**Table of maximum shift of a host atom, maximum gap near the Fermi level and outward shift of the neighbours for point defects in crystals that contain nitrogen**

For 15 point defects in crystals that contain nitrogen, the table gives the maximum shift of a host atom, maximum gap near the Fermi level and outward shift of the neighbours as we calculate them with PBEsol, using the unnamed code.

\begin{tabular}{lrrrrr}
\hline
crystal & crystal structure & defect & max. shift of a host atom (Å) & max. gap near the Fermi level (eV) & mean outward shift of neighbours (Å) \\
\hline
ScAl3Ga2N6 & Cm & N vacancy (site 3 of 6), cell of 35 atoms & 0.15 & 1.55 & 0.0 \\
Al4GaIn7N12 & P3m1 & Ga-on-In antisite (site 1 of 3), cell of 24 atoms & 0.18 & 0.48 & -0.1 \\
Ge3N4 & Fd-3m & Ge vacancy (4-fold site), cell of 27 atoms & 0.29 & 1.44 & 0.3 \\
Ge2SiN4 & Pm & Si vacancy (site 2 of 2), cell of 41 atoms & 0.21 & 2.20 & 0.1 \\
AlGa2In3N6 & Cm & Ga-on-In antisite (site 2 of 3), cell of 36 atoms & 0.16 & 0.72 & -0.2 \\
YScInN3 & P3m1 & Y-on-Sc antisite, cell of 24 atoms & 0.07 & 1.07 & 0.1 \\
AlN & – & N vacancy, sheet, cell of 31 atoms & 0.12 & 2.72 & -0.1 \\
Ga3AlN4 & P3m1 & N vacancy (site 2 of 4), +3\% biaxial strain in the (0001) plane, cell of 31 atoms & 0.11 & 1.59 & -0.1 \\
Sc5InN6 & P2/m & In-on-Sc antisite (site 2 of 3), cell of 24 atoms & 0.07 & 0.94 & 0.1 \\
ScGaN2 & R-3m & N-on-Ga antisite, cell of 28 atoms & 0.29 & 1.12 & 0.1 \\
Sc2InN3 & P-3m1 & N vacancy (next to 3 In and 3 Sc), cell of 23 atoms & 0.08 & 0.61 & 0.0 \\
HfSi4GeN8 & Pm & N vacancy (site 8 of 8), cell of 41 atoms & 0.18 & 1.51 & -0.2 \\
ZrSi4GeN8 & C2/m & Zr-on-Ge antisite, cell of 56 atoms & 0.14 & 1.13 & 0.1 \\
Y3Sc4GaN8 & Pmmm & N vacancy (next to 2 Sc and 4 Y), cell of 31 atoms & 0.16 & 0.46 & 0.1 \\
Sc3Ga2InN6 & P3m1 & Sc-on-In antisite, cell of 48 atoms & 0.06 & 1.02 & 0.0 \\
\hline
\end{tabular}

A close match in maximum gap near the Fermi level (1.12 eV for the N-on-Ga antisite in ScGaN2, 1.13 eV for the Zr-on-Ge antisite in ZrSi4GeN8) does not carry over to the maximum shift of a host atom, which is 0.29 Å for the N-on-Ga antisite in ScGaN2 and 0.14 Å for the Zr-on-Ge antisite in ZrSi4GeN8. We find no clear link between maximum gap near the Fermi level and maximum shift of a host atom here.